Minimum optical phonon frequency, maximum zone-centre phonon frequency without LO shift, density and band gap of crystals of space group Fm-3m that contain fluorine

Listed here are 13 crystals of space group Fm-3m that contain fluorine with their minimum optical phonon frequency, maximum zone-centre phonon frequency without LO shift, density and band gap, all calculated at the PBEsol level using GPAW 26.7.0.

| crystal | min. optical phonon at Γ (cm⁻¹) | max. phonon at Γ, no LO shift (cm⁻¹) | density (g/cm³) | band gap (eV) |
|---|---|---|---|---|
| Cs2CuBiF6 | 66.7 | 377.4 | 5.98 | 1.1 |
| Cs2AgBiF6 | -40.9 | 446.4 | 5.73 | 2.5 |
| Cs2NaNiF6 | -212.3 | 469.9 | 4.83 | 0.0 |
| Cs2NaInF6 | 70.9 | 474.0 | 4.92 | 5.6 |
| Cs2NaFeF6 | 76.6 | 482.6 | 4.63 | 1.6 |
| KNa2TlF6 | -125.2 | 503.8 | 3.50 | 3.5 |
| In2SnF6 | -54.7 | 539.3 | 4.86 | 3.1 |
| Rb2NaAlF6 | 94.9 | 561.1 | 3.90 | 7.0 |
| Cs2PdF6 | 59.1 | 568.4 | 4.50 | 2.3 |
| Cs2GeF6 | 59.6 | 593.0 | 4.20 | 6.2 |
| Rb2GeF6 | 59.0 | 599.4 | 3.84 | 6.1 |
| K2GeF6 | 23.9 | 609.3 | 3.20 | 6.1 |
| BaMnF6 | -43.3 | 612.2 | 3.03 | 2.5 |

Of these crystals, Cs2CuBiF6 has the highest density, at 5.98 g/cm³, whilst BaMnF6 has the lowest density, at 3.03 g/cm³. The maximum zone-centre phonon frequency without LO shift generally runs against the density: where one is higher, the other is usually lower. Compare Cs2PdF6 and KNa2TlF6: 4.50 g/cm³ against 3.50 g/cm³ for the density, but 568.4 cm⁻¹ against 503.8 cm⁻¹ for the maximum zone-centre phonon frequency without LO shift, so the maximum zone-centre phonon frequency without LO shift of Cs2PdF6 is higher despite its higher density. Splitting the table, the 7 crystals that contain caesium give a mean density of 4.97 g/cm³, the remainder 3.72 g/cm³. Down the group the density climbs steadily: K2GeF6 3.20 g/cm³, Rb2GeF6 3.84 g/cm³, Cs2GeF6 4.20 g/cm³. As is usual with PBEsol, the calculated band gaps tend to be smaller than measured. In the table of phonon frequencies, a negative value stands for an imaginary frequency, which means the structure is not stable in this form.